Using VASP at the r2SCAN level, the band gaps were computed for 9 crystals of space group Cm that contain nitrogen, and the table below reports them. The structures used here were relaxed beforehand with PBEsol, a separate method from the one used for the properties. While the other values are calculated, the mean atomic mass is simply obtained from the chemical formula. It should be kept in mind that these results do not show whether the crystals can all be made, as some are purely theoretical.

| crystal | mean atomic mass (u) | band gap (eV) |
|---|---|---|
| AlInB3N5 | 24.43 | 2.510 |
| AlInB6N8 | 19.92 | 2.421 |
| Y2AlGaN4 | 41.32 | 1.737 |
| Ga3B3AsN5 | 32.21 | 0.895 |
| Y3Sc4N7 | 38.90 | 0.452 |
| Nb3V3CN5 | 42.80 | 0.000 |
| Zr5HfN6 | 59.89 | 0.000 |
| In2SbN | 91.35 | 0.000 |
| Zr3Nb3CN5 | 52.87 | 0.000 |

Across the table, crystals with a higher mean atomic mass mostly have a smaller band gap, although the link is not strict. A counterexample appears with AlInB3N5 and AlInB6N8: with 24.43 u against 19.92 u, AlInB3N5 has the higher mean atomic mass, and still its band gap is larger, at 2.510 eV compared with 2.421 eV. If the crystals that contain aluminium are taken separately, their 3 values of band gap average 2.223 eV, whereas the others average 0.225 eV.